For 12 crystals that contain phosphorus, the table gives the band gaps as calculated with G0W0@PBE in VASP 6.6.1. We relax the crystal structures with PBE before these calculations. The mean atomic mass needs no calculation, since the formula fixes it.

| crystal | structure | mean atomic mass (u) | band gap (eV) |
|---|---|---|---|
| GaIn2AsP2 | Imm2 | 73 | 0.746 |
| InP | R-3m | 73 | 0.932 |
| Ga4As3P | I-42m | 67 | 1.263 |
| Ga3As2P | I-4m2 | 65 | 1.373 |
| AlGa3As2P2 | Pm | 56 | 1.642 |
| Ga3InP4 | R3m | 56 | 1.682 |
| Ga5InP6 | Cm | 54 | 1.845 |
| MgSiP2 | I-42d | 29 | 2.038 |
| Al4AsP3 | R3m | 34 | 2.095 |
| AlGa2P3 | I-4m2 | 43 | 2.253 |
| BaCa2AsP | P4mm | 65 | 2.335 |
| ScPO4 | I-4 | 23 | 7.356 |

The band gap ranges from 0.746 eV for GaIn2AsP2 to 7.356 eV for ScPO4. In most cases, a higher mean atomic mass goes together with a smaller band gap. Compare BaCa2AsP with Ga5InP6: BaCa2AsP has the higher mean atomic mass, 65 u against 54 u, while its band gap of 2.335 eV is larger than the 1.845 eV of Ga5InP6.